Table of density, formation energy and volume per atom for crystals of three elements

The table below lists the density, formation energy and volume per atom of 6 crystals of three elements, calculated with PBE+D4 in the unnamed plane-wave code.

| crystal | structure | density (g/cm³) | formation energy (eV/atom) | volume per atom (Å³) |
|---|---|---|---|---|
| Al2PN | P3m1 | 3.039 | −0.505 | 13.5 |
| Al2TeSe | R3m | 3.952 | −0.440 | 27.4 |
| Al2AsN | P3m1 | 4.232 | −0.436 | 14.0 |
| As2SeS2 | Cm | 4.565 | −0.184 | 21.3 |
| Ga2TeSe | R3m | 5.356 | −0.393 | 26.8 |
| In2TeSe | R3m | 5.640 | −0.357 | 32.1 |

As a rule, the formation energy tends to be higher where the density is higher. Compare Ga2TeSe and As2SeS2: Ga2TeSe has a higher density, 5.356 g/cm³ against 4.565 g/cm³, and still its formation energy of −0.393 eV/atom is lower than the −0.184 eV/atom of As2SeS2. For the 3 entries that contain aluminium, the formation energy averages −0.460 eV/atom. The remaining entries average −0.311 eV/atom.